In the table that follows, each of 10 crystals of space group P-4m2 is listed with its effective hole mass and effective electron mass, as calculated in CP2K with PBE. We start from structures that had already been relaxed with PBEsol. It should be kept in mind that such calculations cannot tell us whether every one of these crystals can be made. Some are known only on paper.

| crystal | hole mass (mₑ) | electron mass (mₑ) |
|---|---|---|
| KTiCuN2 | 1.47 | 0.87 |
| Zr2GeSnO8 | 1.52 | 0.28 |
| GaAlN2 | 0.52 | 0.27 |
| Zn2TeS | 0.24 | 0.13 |
| NbBiO4 | 0.72 | 0.70 |
| ZrSiO4 | 1.93 | 0.34 |
| Zr2HfGeO8 | 1.28 | 0.35 |
| Ga2AsP | 0.14 | 0.07 |
| B2PN | 0.27 | 0.28 |
| GaBP2 | 0.24 | 0.25 |

The effective hole mass ranges from 0.14 mₑ for Ga2AsP up to 1.93 mₑ for ZrSiO4. There is a general tendency for the effective electron mass to be larger in crystals whose effective hole mass is larger, even if not every pair follows it. A case that runs against it is Zr2GeSnO8, whose effective hole mass of 1.52 mₑ exceeds the 0.72 mₑ of NbBiO4, while its effective electron mass of 0.28 mₑ is smaller than the value for NbBiO4, 0.70 mₑ.